## Density, formation energy and mean nearest-neighbour distance of crystals that contain germanium

For 15 crystals that contain germanium, the table gives the density, formation energy and mean nearest-neighbour distance. These values come from calculations with MACE-MPA-0, carried out in MACE. The column for mean atomic mass is determined by the formula alone, not by the calculations.

| crystal | density (g/cm³) | mean atomic mass (u) | formation energy (eV/atom) | mean nearest-neighbour distance (Å) |
|---|---|---|---|---|
| Ge3Pb2C5 (C2) | 8.0 | 69 | 0.82 | 2.0442 |
| Si4Ge4SnC (R3m) | 4.3 | 53 | 0.29 | 2.3318 |
| Si3GeSnC3 (Pmm2) | 4.6 | 39 | 0.20 | 1.9844 |
| Ge2SnN4 (P2_1/m) | 5.4 | 46 | 0.02 | 1.8753 |
| SiGe6 (C2/m) | 4.8 | 66 | 0.01 | 2.4358 |
| Mn2CoGe (F-43m) | 8.4 | 60 | -0.17 | 2.4902 |
| NiGe (NiAs type) | 7.6 | 66 | -0.27 | 2.4428 |
| Co2SiGe (Pmn2_1) | 7.3 | 55 | -0.37 | 2.3154 |
| Sr6SiGeO2 (Pmma) | 4.3 | 66 | -1.43 | 2.6702 |
| PbGeO3 (cubic perovskite) | 9.1 | 66 | -1.45 | 2.1183 |
| Ge2O3 (P2_1/c) | 5.5 | 39 | -1.49 | 1.9225 |
| Ge3PbO8 (C2/m) | 7.0 | 46 | -1.51 | 1.9388 |
| In2GeSnO7 (Cm) | 5.6 | 48 | -1.73 | 1.9072 |
| GeO2 (Pccn) | 3.5 | 35 | -1.74 | 1.7446 |
| ZrSi2GeO8 (I-42m) | 4.7 | 29 | -2.42 | 1.7670 |

As a rule, though not a strict one, the crystals with a larger mean nearest-neighbour distance are also those with a higher mean atomic mass. One exception is Mn2CoGe compared with Ge3Pb2C5. Although the mean nearest-neighbour distance of Mn2CoGe is larger, at 2.4902 Å against 2.0442 Å, its mean atomic mass of 60 u is lower than the 69 u of Ge3Pb2C5. The largest mean nearest-neighbour distance in the table belongs to Sr6SiGeO2, at 2.6702 Å, and the smallest to GeO2, at 1.7446 Å.